Calculated substitution energy and maximum gap near the Fermi level for antimony-doped crystals that contain sulfur

For 10 antimony-doped crystals that contain sulfur, substitution energy and maximum gap near the Fermi level were computed using PBE in VASP 6.6.1, and the results are collected below.

\begin{tabular}{lrrrr}
\hline
crystal & crystal structure & defect & substitution energy (eV) & max. gap near the Fermi level (eV) \\
\hline
ZrSn2S6 & – & Sb-doped, sheet, cell of 27 atoms & 0.7 & 0.5 \\
PbS & rock salt & Sb-doped, cell of 32 atoms & 2.0 & 0.6 \\
WS2 & – & Sb-doped, sheet, cell of 36 atoms & 2.7 & 1.5 \\
Hf3TeS5 & – & Sb-doped, sheet, cell of 36 atoms & 2.1 & 0.5 \\
PtSn2Se2S4 & – & Sb-doped, sheet, cell of 27 atoms & 1.3 & 1.0 \\
Ag4SeS & Amm2 & Sb-doped, cell of 24 atoms & 1.1 & 0.3 \\
CdS & NiAs type & Sb-doped, cell of 36 atoms & 1.1 & 0.3 \\
AlInHgSe2S2 & C2 & Sb-doped, cell of 35 atoms & 1.4 & 1.4 \\
Cd2Hg2SeS3 & R3m & Sb-doped, cell of 32 atoms & 1.0 & 0.3 \\
Ag2S & Cmcm & Sb-doped, cell of 24 atoms & 1.2 & 0.4 \\
\hline
\end{tabular}

Crystals with a larger maximum gap near the Fermi level mostly have a higher substitution energy as well, though not in every case. Not every pair fits. Sb-doped ZrSn2S6 has 0.5 eV for the maximum gap near the Fermi level and Sb-doped Ag4SeS has 0.3 eV, but the substitution energy of Sb-doped ZrSn2S6 (0.7 eV) is lower than that of Sb-doped Ag4SeS (1.1 eV).

Neutral defects only. Atoms are exchanged with the pure elements in computing the energies.